Calculated ionisation energy, minimum direct gap and electron affinity of films that contain nitrogen

This table gives the ionisation energy, minimum direct gap and electron affinity of 14 films that contain nitrogen, as obtained from RPBE calculations carried out in VASP. We did not relax the structures again. They had already been relaxed with PBEsol.

```
crystal          crystal structure    film  ionisation energy (eV)  minimum direct gap (eV)  electron affinity (eV)
Sc3In2N5(010)                 Immm   4.6 Å                   3.866                      1.1                   2.741
AlIn2P2N(11-20)               P3m1   5.8 Å                   5.002                      0.8                   4.283
ScAlGaN3(010)                 Imm2   8.7 Å                   4.289                      2.0                   2.308
Ta3N5(010)                    Cmcm  10.2 Å                   5.980                      1.4                   4.629
Ge2N2O(110)                 Cmc2_1  19.7 Å                   6.462                      2.3                   4.311
AlN(10-10)                wurtzite   8.1 Å                   5.496                      2.7                   2.893
InN(11-20)                wurtzite   3.5 Å                   5.264                      1.3                   4.157
BN(110)                zinc blende   8.9 Å                   6.508                      2.8                   4.154
InAlN2(010)                 Pmc2_1  17.3 Å                   4.976                      1.2                   3.907
ScAlN2(10-10)                 R-3m   4.4 Å                   3.292                      0.2                   3.072
AlGaAsN(11-20)                P3m1   7.1 Å                   4.886                      0.6                   4.269
BaSiN2(001)                   Cmce  11.3 Å                   3.107                      2.0                   1.191
Lu3InN4(010)                  C2/m   8.3 Å                   3.251                      0.4                   2.886
Si3N4(0001)                 P6_3/m   5.8 Å                   6.064                      2.3                   3.745
```

In most cases, a higher ionisation energy goes together with a larger minimum direct gap. The trend does not hold for AlIn2P2N(11-20) and BaSiN2(001). Although AlIn2P2N(11-20) has the higher ionisation energy of the two (5.002 eV against 3.107 eV), its minimum direct gap is smaller than that of BaSiN2(001) (0.8 eV against 2.0 eV).